These 7 crystals that contain germanium are listed with their volume per atom and minimum direct gap, which we calculated with PW91 in GPAW. Mean atomic mass is read off the composition, so it is not a result of the runs.

| crystal | structure | mean atomic mass (u) | volume per atom (Å³) | minimum direct gap (eV) |
|---|---|---|---|---|
| GeO2 | I4_1/amd | 34.9 | 10.857 | 2.46 |
| Si3Ge | R3m | 39.2 | 21.225 | 1.04 |
| Si2Ge | Imm2 | 42.9 | 21.490 | 1.08 |
| GeO2 | P3_221 | 34.9 | 14.397 | 3.18 |
| SiGeO4 | I-4 | 27.5 | 15.909 | 4.59 |
| Cs2GeCl6 | Fm-3m | 61.2 | 32.613 | 2.15 |
| GeO2 | rutile | 34.9 | 9.742 | 1.15 |

Minimum direct gap and mean atomic mass roughly move against each other: where the minimum direct gap is larger, the mean atomic mass is mostly lower. Take Cs2GeCl6 and Si3Ge: the minimum direct gap is larger for Cs2GeCl6 (2.15 eV against 1.04 eV), but the mean atomic mass is higher (61.2 u against 39.2 u). For the 4 crystals that contain oxygen, the mean minimum direct gap comes to 2.84 eV. The others average 1.42 eV.

With PW91, volumes tend to be slightly too large, which makes the densities slightly too low.